**Computed values for point defects in crystals that contain scandium: density of states near the Fermi level and defect formation energy**

Listed here are 15 point defects in crystals that contain scandium with their density of states near the Fermi level and defect formation energy, all calculated with r2SCAN using VASP.

```
crystal    crystal structure                                                               defect  DOS within 0.4 eV of the Fermi level (states/eV per atom)  defect formation energy (eV)
Sc8ZrN6                  R-3                    Zr-on-Sc antisite (3-fold site), cell of 30 atoms                                                      0.368                         0.417
Sc3S2                   R-3m                                    Ar interstitial, cell of 36 atoms                                                      0.609                         3.965
Sc8Se                  P-62m                                    Sc interstitial, cell of 28 atoms                                                      1.106                         3.323
ScZrHg6                P-6m2                    Sc-on-Hg antisite (site 1 of 2), cell of 24 atoms                                                      0.562                        -0.487
Sc3ZrN4                Pm-3m                                         Sc vacancy, cell of 31 atoms                                                      0.079                         5.754
ScAl2GaP4             P4/mmm  Ga vacancy, +3% biaxial strain in the (001) plane, cell of 31 atoms                                                      0.335                         2.235
ScAgSn                 P-62m          Sc-on-Sn antisite (next to 6 Ag and 3 Sc), cell of 27 atoms                                                      0.499                         2.157
ScBe5                 P6/mmm                           Be vacancy (6-fold site), cell of 35 atoms                                                      0.288                         1.370
MgSc               CsCl type                                  Sc-on-Mg antisite, cell of 32 atoms                                                      1.101                         0.656
ScTaC2                  Pmmn                  C vacancy (next to 4 Sc and 2 Ta), cell of 31 atoms                                                      0.187                         0.857
ScAl2            cubic Laves                                     C interstitial, cell of 25 atoms                                                      0.442                         1.627
YSc2N3                 P-3m1                                          Y vacancy, cell of 23 atoms                                                      0.362                         9.184
BaSc4Si3              P4/mmm                                         Sc vacancy, cell of 31 atoms                                                      0.679                         1.928
ScN                rock salt                                    Li interstitial, cell of 33 atoms                                                      0.073                         2.610
ScMnAsO               P4/nmm                                         Mn vacancy, cell of 31 atoms                                                      0.376                         0.006
```

Within this set of crystals, the density of states near the Fermi level cannot be read off from the defect formation energy. Taking the 4 crystals that contain nitrogen separately gives a mean density of states near the Fermi level of 0.221 states/eV per atom, while the remaining crystals average 0.562 states/eV per atom. The highest density of states near the Fermi level in the table belongs to the Sc interstitial in Sc8Se, at 1.106 states/eV per atom, and the lowest to the Li interstitial in ScN, at 0.073 states/eV per atom. Defect energies refer to neutral defects, with atoms exchanged with the pure elements.